Results for crystals that contain indium: shear modulus, minimum optical phonon frequency and bulk modulus

Calculated values of shear modulus, minimum optical phonon frequency and bulk modulus follow for 15 crystals that contain indium. Method: PBEsol. Program: VASP 6.6.1.

| crystal | shear modulus (GPa) | min. optical phonon at Γ (cm⁻¹) | bulk modulus (GPa) |
|---|---|---|---|
| ScAlIn2N4 (P3m1) | 56.8 | 67.9 | 150 |
| Al2Ga2InAs5 (Imm2) | 37.3 | 49.5 | 67 |
| AlGaInN3 (Imm2) | 85.2 | 127.3 | 172 |
| In3NiAg (P3m1) | 34.8 | 75.6 | 86 |
| Al3InSb2As2 (Amm2) | 30.1 | 35.3 | 58 |
| Al2In3P5 (I-4m2) | 36.7 | 54.1 | 75 |
| ScInN2 (Cm) | 40.9 | 96.2 | 135 |
| MgGaIn2 (I-4m2) | 9.7 | 77.8 | 48 |
| Al3InAs4 (Pm) | 34.5 | 44.5 | 68 |
| In4CdP4Se (R3m) | 28.1 | 31.7 | 63 |
| AlIn4N5 (C2/m) | 113.9 | 113.4 | 192 |
| YGa2InO6 (R3) | 66.9 | 131.9 | 177 |
| InAuO2 (P6_3/mmc) | 34.3 | 35.7 | 136 |
| Sc3Ga2InN6 (P3m1) | 112.0 | 75.0 | 213 |
| AlInCu2S4 (P-3m1) | 17.4 | 17.6 | 74 |

The minimum optical phonon frequency ranges from 17.6 cm⁻¹ for AlInCu2S4 to 131.9 cm⁻¹ for YGa2InO6. Sorting by minimum optical phonon frequency roughly sorts by shear modulus too. A higher minimum optical phonon frequency mostly means a higher shear modulus.

Compare MgGaIn2 and Al2Ga2InAs5. Minimum optical phonon frequency: 77.8 cm⁻¹ and 49.5 cm⁻¹. Shear modulus: 9.7 GPa and 37.3 GPa. So MgGaIn2 has the higher minimum optical phonon frequency but the lower shear modulus. For crystals that contain nitrogen (5 of them), the average minimum optical phonon frequency is 96.0 cm⁻¹. For the others it is 55.4 cm⁻¹. A similar minimum optical phonon frequency does not mean a similar shear modulus. In3NiAg and Sc3Ga2InN6 show 75.6 cm⁻¹ and 75.0 cm⁻¹, but 34.8 GPa and 112.0 GPa.

Some of these crystals exist only on paper. Calculations like these do not show which ones can be made.